Below are the band gap on the k-point mesh and maximum atomic spin moment of 8 crystals of three elements. The values come from PBE+U calculations done in VASP 6.6.1, not from measurement. A gap below 0.1 eV counts as zero.

```
crystal    structure  gap on the k-point mesh (eV)  max. spin moment of an atom (μB)
Eu2CdSe3        Pnma                          1.07                               6.7
Cs4CrO4         C2/c                          1.56                               2.0
EuInAu          Pnma                          0.00                               6.8
Fe2P3O10      P2_1/m                          0.42                               4.1
Na2Ni2F7        Imma                          1.52                               2.3
Ca4Ni2O7        Cmce                          0.53                               1.2
Eu2Ga5Ru3       Ibam                          0.00                               6.7
GdZn12Be       Fm-3c                          0.00                               7.0
```

As a rule, the maximum atomic spin moment tends to be smaller where the band gap on the k-point mesh is larger. Compare Na2Ni2F7 and Ca4Ni2O7: Na2Ni2F7 has a larger band gap on the k-point mesh, 1.52 eV against 0.53 eV, and still its maximum atomic spin moment of 2.3 μB is larger than the 1.2 μB of Ca4Ni2O7.